# Calculated minimum optical phonon frequency and Poisson's ratio of crystals that contain cerium

The table lists the minimum optical phonon frequency and Poisson's ratio of 10 crystals that contain cerium, which we calculate with PBEsol in the unnamed code.

| crystal | structure | min. optical phonon at Γ (cm⁻¹) | Poisson's ratio |
|---|---|---|---|
| Ce2YO3 | P-3m1 | 118 | 0.261 |
| Ce2GdO3 | P-3m1 | 105 | 0.262 |
| LaCe2O3 | P-3m1 | 109 | 0.273 |
| CeNiAs | P6_3/mmc | 34 | 0.298 |
| Ce3HfO8 | C2/m | 44 | 0.319 |
| Ce3ZrO8 | C2/m | 53 | 0.319 |
| RbCeSeO | Pmm2 | 51 | 0.335 |
| Ce3SnO8 | C2/m | 84 | 0.353 |
| Ce2ZrS6 | P-3m1 | 47 | 0.374 |
| Ce3TiO8 | C2/m | -284 | 0.394 |

Ce3TiO8 has the highest Poisson's ratio in the table, 0.394, and Ce2YO3 has the lowest Poisson's ratio, 0.261. In most cases, a higher minimum optical phonon frequency goes with a lower Poisson's ratio. The tendency does not hold for Ce3SnO8 and CeNiAs. Although Ce3SnO8 has the higher minimum optical phonon frequency of the two, 84 cm⁻¹ against 34 cm⁻¹, its Poisson's ratio of 0.353 is higher than the 0.298 of CeNiAs. In the phonon table, a negative frequency marks an imaginary mode. Such a mode shows that the structure is not stable in this form.